# Crystals that contain gold: volume per atom, formation energy and density

For 13 crystals that contain gold, the table lists volume per atom, formation energy and density as calculated at the vdW-DF-cx level in VASP 6.6.1.

| crystal | structure | volume per atom (Å³) | formation energy (eV/atom) | density (g/cm³) |
|---|---|---|---|---|
| AuPd | R-3m | 15.87 | -0.06 | 15.87 |
| Fe2Ni3Au3 | P-4m2 | 13.39 | 0.11 | 13.62 |
| AgAu2Sn | P-6m2 | 21.30 | 0.02 | 12.09 |
| Ag2AuSn | P-6m2 | 18.92 | 0.05 | 11.66 |
| InAuN2 | R-3m | 12.57 | 0.89 | 11.22 |
| Cu4AuSn | F-43m | 14.10 | -0.01 | 11.18 |
| In2AuSn | P-6m2 | 23.93 | -0.05 | 9.46 |
| CrAuTe2 | P-3m1 | 22.86 | 0.03 | 9.15 |
| Ti3Au | Cu3Au type | 16.28 | -0.27 | 8.68 |
| ScAuO2 | R-3m | 13.68 | -2.34 | 8.31 |
| NbAu3Se4 | P-43m | 26.87 | -0.23 | 7.72 |
| ScAuTe2 | R-3m | 31.44 | -0.61 | 6.56 |
| ScAuSe2 | R-3m | 25.42 | -0.96 | 6.53 |

I see a general tendency for formation energy and density to increase together. InAuN2 and AuPd go against this: InAuN2 has the higher formation energy of the two (0.89 eV/atom against -0.06 eV/atom), yet its density is lower (11.22 g/cm³ against 15.87 g/cm³).

The formation energy is highest for InAuN2 and lowest for ScAuO2. Mean formation energy: -1.30 eV/atom for the 3 crystals that contain scandium, 0.05 eV/atom for the rest.